Data on arsenic vacancies in crystals that contain arsenic: outward shift of the neighbours and maximum shift of a host atom

Listed here are 9 arsenic vacancies in crystals that contain arsenic together with their outward shift of the neighbours and maximum shift of a host atom, which were computed with PBE using VASP.

```
crystal,crystal structure,defect,mean outward shift of neighbours (Å),max. shift of a host atom (Å)
SrNi2As2,I4/mmm,"As vacancy, cell of 24 atoms",0.55,0.556
Sr4AuPt3As4,Pmm2,"As vacancy (site 3 of 4), cell of 23 atoms",0.06,0.179
Al4AsP3,P-4m2,"As vacancy, +1.5% biaxial strain in the (001) plane, cell of 31 atoms",-0.18,0.187
Al5In2As6P,Cm,"As vacancy (site 4 of 6), cell of 27 atoms",-0.20,1.062
Al4As3P,Cm,"As vacancy (site 4 of 4), cell of 31 atoms",-0.20,0.660
AlGa4Sb3As2,R3m,"As vacancy (next to 4 Ga), cell of 29 atoms",-0.23,0.986
In4AsN3,P-43m,"As vacancy, cell of 31 atoms",-0.25,0.254
BaSrIn4As4,P-3m1,"As vacancy (site 2 of 2), cell of 29 atoms",-0.31,0.315
Ga2AsN,P3m1,"As vacancy, cell of 35 atoms",-0.39,0.441
```

At one end of the range stands the As vacancy in Al5In2As6P, whose maximum shift of a host atom of 1.062 Å is the largest in the table, and at the other end the As vacancy in Sr4AuPt3As4, with 0.179 Å. Across these entries, the outward shift of the neighbours does not follow the maximum shift of a host atom in any recognizable way. Among the 4 crystals that contain aluminium, the maximum shift of a host atom averages 0.724 Å, whereas the others give a mean of 0.349 Å.